### Calculated mean nearest-neighbour distance and net spin moment per atom of crystals that contain strontium

Each row holds one of 12 crystals that contain strontium. The columns give the mean nearest-neighbour distance and net spin moment per atom, calculated with PBEsol in SIESTA 5.4.2.

| crystal | mean nearest-neighbour distance (Å) | net moment per atom (μB) |
|---|---|---|
| SrMnO3 (C222_1) | 1.997 | 0.600 |
| SrNiO2 (Cmcm) | 2.023 | 0.124 |
| Sr2MnAlO6 (P4/mmm) | 2.025 | 0.229 |
| Sr2VMnO6 (P4/mmm) | 2.042 | 0.282 |
| SrMnO3 (P6_3/mmc) | 2.051 | 0.600 |
| Sr2VO4 (I4/mmm) | 2.087 | 0.117 |
| Sr2TiRuO6 (Fm-3m) | 2.107 | 0.192 |
| Sr2CdFeO4 (I4/mmm) | 2.118 | 0.403 |
| Sr2CdReO6 (Fm-3m) | 2.132 | 0.094 |
| Sr2ZrRuO6 (P4/mmm) | 2.154 | 0.142 |
| SrMnAuAs2 (I-4m2) | 2.734 | 0.808 |
| SrCaMn2Bi4 (P4mm) | 3.050 | 0.969 |

Knowing the mean nearest-neighbour distance of a crystal here gives no clear hint about its net spin moment per atom. The mean nearest-neighbour distance is almost equal for SrNiO2 (2.023 Å) and SrMnO3 (P6_3/mmc) (2.051 Å). The net spin moment per atom is 0.124 μB for SrNiO2 and 0.600 μB for SrMnO3 (P6_3/mmc). SrCaMn2Bi4 has the largest net spin moment per atom, with 0.969 μB. Sr2CdReO6 has the smallest, with 0.094 μB.